**Calculated mean nearest-neighbour distance, surface energy and work function for films with (110) faces**

Calculated mean nearest-neighbour distance, surface energy and work function of 15 films with (110) faces. Method PBEsol, program CP2K 2026.2.

| crystal | crystal structure | film | mean nearest-neighbour distance (Å) | surface energy (J/m²) | work function (eV) |
|---|---|---|---|---|---|
| LaSe(110) | rock salt | 6.4 Å | 2.960 | 0.945 | 2.58 |
| Al3Co(110) | P4/mmm | 7.8 Å | 2.497 | 1.819 | 4.51 |
| In(110) | I4/mmm | 13.5 Å | 3.240 | 0.436 | 3.96 |
| MoC(110) | zinc blende | 11.5 Å | 1.991 | 1.997 | 4.98 |
| AlPt(110) | CsCl type | 6.5 Å | 2.601 | 1.251 | 4.85 |
| NiPdSiGe(110) | Pmm2 | 9.3 Å | 2.407 | 0.928 | 4.68 |
| NbN(110) | I4_1md | 4.1 Å | 2.087 | 2.924 | 2.88 |
| PbS(110) | rock salt | 10.6 Å | 2.863 | 0.590 | 4.16 |
| Ga2CoRu(110) | P4/mmm | 4.1 Å | 2.461 | 2.007 | 4.83 |
| Ti2AlGa(110) | Pmmm | 4.6 Å | 2.723 | 1.904 | 4.45 |
| TaAlRu2(110) | P4/mmm | 8.7 Å | 2.590 | 2.726 | 4.93 |
| IrGeP(110) | Pmn2_1 | 10.1 Å | 2.336 | 1.490 | 4.97 |
| TaVRu2(110) | P4/mmm | 10.3 Å | 2.562 | 2.927 | 4.83 |
| Sr2InPO6(110) | Fm-3m | 8.2 Å | 1.946 | 1.681 | 5.33 |
| YScAs2(110) | P4/mmm | 5.6 Å | 2.743 | 0.763 | 4.22 |

- Mean nearest-neighbour distance is largest for In(110) (3.240 Å) and smallest for Sr2InPO6(110) (1.946 Å).
- Mostly, a crystal with a larger mean nearest-neighbour distance has a smaller work function.
- Against the trend, AlPt(110) has a larger mean nearest-neighbour distance than NbN(110), 2.601 Å against 2.087 Å, while its work function of 4.85 eV is larger than the 2.88 eV of NbN(110).
- Likewise, TaAlRu2(110) has a larger mean nearest-neighbour distance than NiPdSiGe(110) (2.590 Å against 2.407 Å) but a larger work function (4.93 eV against 4.68 eV).